We have now calculated the c-axis lattice thermal conductivity at 300 K and density for 9 crystals that contain zinc, using PBEsol in the unnamed plane-wave code, and the results are collected in the table.

| crystal | structure | c-axis lattice thermal conductivity at 300 K (W/(m K)) | density (g/cm³) |
|---|---|---|---|
| Zn2AlCuS4 | I-42m | 15 | 3.89 |
| Zn4S3O | P6_3mc | 23 | 4.54 |
| CdZnS2 | P-4m2 | 14 | 4.61 |
| Mg2Zn2CdTe5 | I-4m2 | 4 | 4.94 |
| Zn3Se2S | P3m1 | 11 | 5.02 |
| Zn2SiGeSb4 | I-4 | 14 | 5.41 |
| Cu2ZnSnSe4 | I-4 | 8 | 5.75 |
| Zn2CdTe3 | P3m1 | 4 | 5.79 |
| ZnCu2PbSe4 | I-4 | 5 | 6.35 |

Where the density is higher, the c-axis lattice thermal conductivity at 300 K is usually lower. A case that breaks the pattern is Cu2ZnSnSe4 next to Mg2Zn2CdTe5. Its density is higher, 5.75 g/cm³ compared with 4.94 g/cm³, and still its c-axis lattice thermal conductivity at 300 K is higher, 8 W/(m K) compared with 4 W/(m K). Compare Zn4S3O and CdZnS2. Their density values, 4.54 g/cm³ and 4.61 g/cm³, are nearly equal, whereas their c-axis lattice thermal conductivity at 300 K values, 23 W/(m K) and 14 W/(m K), are clearly apart.